Tabulated are calculated effective hole mass and transverse speed of sound (PBEsol, Quantum ESPRESSO) for 10 crystals that contain phosphorus.

| crystal | hole mass (mₑ) | transverse speed of sound (km/s) |
|---|---|---|
| NaSrP (P4/nmm) | 0.2 | 2.11 |
| Al6Sb5P (Pmm2) | 0.3 | 2.78 |
| Ga2AsP (P-4m2) | 0.1 | 3.17 |
| AlGa2AsP2 (Cm) | 0.2 | 3.44 |
| Al4As3P (Amm2) | 0.3 | 3.48 |
| AlBSbP (P3m1) | 0.3 | 3.78 |
| AlGa2P2N (Cm) | 0.5 | 3.86 |
| NaLi2P (Heusler) | 0.4 | 3.96 |
| AsP2N5 (Cm) | 1.1 | 4.61 |
| Al2PN (Pmc2_1) | 0.4 | 4.79 |

The transverse speed of sound is highest for Al2PN, at 4.79 km/s, and lowest for NaSrP, at 2.11 km/s. Crystals with a larger effective hole mass mostly have a higher transverse speed of sound as well. Al6Sb5P and AlGa2AsP2 run against this trend. The effective hole mass of Al6Sb5P is larger (0.3 mₑ against 0.2 mₑ), but its transverse speed of sound is lower (2.78 km/s against 3.44 km/s). The mean transverse speed of sound is 4.42 km/s for the 3 crystals that contain nitrogen and 3.25 km/s for all others.

Some of these crystals exist only on paper, and calculations of this kind do not show whether all can be made.